**Point defects in crystals that contain indium: calculated maximum shift of a host atom and outward shift of the neighbours**

The table lists the maximum shift of a host atom and outward shift of the neighbours of 7 point defects in crystals that contain indium. All values were calculated with PBE in Quantum ESPRESSO.

```
crystal  crystal structure                                              defect  max. shift of a host atom (Å)  mean outward shift of neighbours (Å)
InAlN2                P3m1                 Al-on-In antisite, cell of 36 atoms                            0.2                                 -0.20
SrIn2P2           P6_3/mmc                 In-on-Sr antisite, cell of 30 atoms                            0.1                                 -0.05
Sc2InN3              P-3m1                 Sc-on-In antisite, cell of 36 atoms                            0.1                                 -0.04
GaInN2               P-4m2                 In-on-Ga antisite, cell of 32 atoms                            0.2                                  0.16
In2CO                 P3m1  In vacancy (next to 3 C and 1 O), cell of 35 atoms                            0.2                                  0.17
In2AsP               P-4m2                  In-on-P antisite, cell of 32 atoms                            0.3                                  0.18
GaIn3N4               P3m1          In vacancy (site 2 of 3), cell of 31 atoms                            0.3                                  0.20
```

The In vacancy in GaIn3N4 shows the largest outward shift of the neighbours in the table, with 0.20 Å. The Al-on-In antisite in InAlN2 lies at the other end, with -0.20 Å. The data show a tendency for the maximum shift of a host atom and the outward shift of the neighbours to move together. A crystal with a larger maximum shift of a host atom mostly has a larger outward shift of the neighbours. The trend does not hold for the Al-on-In antisite in InAlN2 relative to the Sc-on-In antisite in Sc2InN3. The maximum shift of a host atom is larger for the Al-on-In antisite in InAlN2 (0.2 Å) than for the Sc-on-In antisite in Sc2InN3 (0.1 Å). The outward shift of the neighbours of the Al-on-In antisite in InAlN2 (-0.20 Å) is nonetheless smaller than that of the Sc-on-In antisite in Sc2InN3 (-0.04 Å).